## Computed density, maximum zone-centre phonon frequency without LO shift and minimum optical phonon frequency of crystals of space group I4/mmm

Calculations with PET-OMAD-S in UPET 0.3.1 gave the density, maximum zone-centre phonon frequency without LO shift and minimum optical phonon frequency of 8 crystals of space group I4/mmm, which are listed in the table.

```
crystal     density (g/cm³)  max. phonon at Γ, no LO shift (cm⁻¹)  min. optical phonon at Γ (cm⁻¹)
Sc2PC2                3.905                                930.95                          -296.38
Sr2ZrO4               5.158                                588.40                           -41.58
Sr2TiO4               5.096                                543.54                           115.00
SrLi2Ta2S7            4.824                                410.61                           -86.80
AlRe2                15.680                                361.13                           196.58
V2Sn                  7.938                                273.27                           179.54
TiGa3                 7.012                                266.23                           113.08
In2CuSn2              7.756                                121.10                            18.23
```

A higher maximum zone-centre phonon frequency without LO shift tended to go with a lower density in this table. Not every pair followed it. Sr2ZrO4 had a higher maximum zone-centre phonon frequency without LO shift than SrLi2Ta2S7 (588.40 cm⁻¹ against 410.61 cm⁻¹), but a density of 5.158 g/cm³, which was higher than the 4.824 g/cm³ of SrLi2Ta2S7. The highest maximum zone-centre phonon frequency without LO shift in the table belonged to Sc2PC2 (930.95 cm⁻¹), the lowest to In2CuSn2 (121.10 cm⁻¹). A negative frequency in the phonon table stood for an imaginary one, which meant that the structure was not stable in this form.